Computed quasiparticle mass enhancement, Sommerfeld coefficient and maximum instantaneous d-shell moment of crystals that contain gold

For 12 crystals that contain gold, the quasiparticle mass enhancement, Sommerfeld coefficient and maximum instantaneous d-shell moment were calculated with PBEsol+DMFT in w2dynamics. The results are given below. The calculations use geometries relaxed earlier with r2SCAN. The calculations assume a paramagnet at 600 K. Unlike the other columns, the mean atomic mass follows from the formula alone.

\begin{tabular}{lrrrrr}
\hline
crystal & structure & mass enhancement & Sommerfeld coefficient γ (mJ/(K²·mol of atoms)) & mean atomic mass (u) & max. instantaneous moment of a d shell (μB) \\
\hline
VAu & P4/nmm & 1.751 & 8.07 & 124 & 2.07 \\
NiAu & CsCl type & 2.682 & 7.37 & 128 & 1.01 \\
AuRh3 & Cmmm & 1.281 & 5.45 & 126 & 1.32 \\
CoAuSn & I4/mmm & 1.699 & 3.08 & 125 & 1.48 \\
NiAuSn & I4/mmm & 1.367 & 2.07 & 125 & 0.97 \\
Nb3Au & Cmmm & 1.102 & 1.90 & 119 & 1.75 \\
TiAu & P4/nmm & 1.154 & 1.46 & 122 & 1.66 \\
AuPd & P4/mmm & 1.056 & 1.34 & 152 & 0.65 \\
AuPd & Fd-3m & 1.065 & 1.25 & 152 & 0.64 \\
Ni5AuSn6 & R-3 & 1.201 & 1.17 & 100 & 0.98 \\
InNi2Au & P4/mmm & 1.474 & 0.86 & 107 & 0.98 \\
AgAuPdSn2 & P3m1 & 1.005 & 0.72 & 130 & 0.68 \\
\hline
\end{tabular}

The largest and smallest values of Sommerfeld coefficient are found for VAu (8.07 mJ/(K²·mol of atoms)) and AgAuPdSn2 (0.72 mJ/(K²·mol of atoms)) respectively. As a rule, the Sommerfeld coefficient rises as the quasiparticle mass enhancement rises, although individual crystals deviate. Compare InNi2Au and Nb3Au: the quasiparticle mass enhancement is 1.474 for InNi2Au and 1.102 for Nb3Au, so InNi2Au has the larger quasiparticle mass enhancement. Its Sommerfeld coefficient is nevertheless smaller, at 0.86 mJ/(K²·mol of atoms) against 1.90 mJ/(K²·mol of atoms).